# Crystals of space group P6_422, calculated lattice parameter c and Debye temperature

For 6 crystals of space group P6_422, lattice parameter c and Debye temperature were calculated with r2SCAN using the unnamed code and are tabulated below.

```
crystal  c (Å)  elastic Debye temperature (K)
VSi2     6.320                          826.7
TaSi2    6.554                          559.8
NbSi2    6.579                          695.3
WSi2     6.610                          565.8
WSn2     7.477                          313.3
WPb2     7.564                          185.4
```

Crystals with a larger lattice parameter c mostly have a lower Debye temperature. Compared with TaSi2, NbSi2 has the larger lattice parameter c (6.579 Å against 6.554 Å), yet its Debye temperature of 695.3 K is higher than the 559.8 K of TaSi2. The highest Debye temperature belongs to VSi2, at 826.7 K. The lowest Debye temperature belongs to WPb2, at 185.4 K.